Here we have 15 crystals with the rock-salt structure, and the table gives their Fermi velocity and density of states near the Fermi level as we calculate them with LDA (VWN) in FLEUR MaX-R8.1. We don't relax the structures in these runs. That step uses PBE, a different method, and happens first. The mean atomic mass in the table doesn't come from the calculations. We get it straight from the formula.

```
crystal  mean atomic mass (u)  mean Fermi velocity (×10⁵ m/s)  DOS within 0.2 eV of the Fermi level (states/eV per atom)
TiC                     29.94                           5.506                                                      0.155
ZrC                     51.62                           5.533                                                      0.156
HfN                     96.25                          10.700                                                      0.309
TiN                     30.94                           7.050                                                      0.422
InTe                   121.21                           9.431                                                      0.496
LaO                     77.45                           6.692                                                      0.528
MnO                     35.47                           3.858                                                      0.540
VC                      31.48                           4.617                                                      0.570
MnSe                    66.95                           5.066                                                      0.596
MnS                     43.50                           5.301                                                      0.606
LaTe                   133.25                           5.955                                                      0.748
MnTe                    91.27                           4.819                                                      0.763
YSi                     58.50                           5.325                                                      0.895
NdS                     88.15                           0.483                                                      5.806
NdSe                   111.61                           0.445                                                      5.912
```

Of all these crystals, TiC shows the lowest density of states near the Fermi level at 0.155 states/eV per atom, while NdSe reaches 5.912 states/eV per atom, the highest density of states near the Fermi level here. If we compare any two crystals, the one with the higher density of states near the Fermi level most often has the lower Fermi velocity. One exception shows up with YSi and MnO: YSi has the higher density of states near the Fermi level (0.895 states/eV per atom against 0.540 states/eV per atom), and still its Fermi velocity is higher, 5.325 ×10⁵ m/s against 3.858 ×10⁵ m/s. InTe and TiC break the pattern too: InTe has the higher density of states near the Fermi level (0.496 states/eV per atom against 0.155 states/eV per atom), yet its Fermi velocity is higher, 9.431 ×10⁵ m/s against 5.506 ×10⁵ m/s. We change a single element down the group, and the density of states near the Fermi level follows no single direction: MnO 0.540 states/eV per atom, MnS 0.606 states/eV per atom, MnSe 0.596 states/eV per atom, MnTe 0.763 states/eV per atom.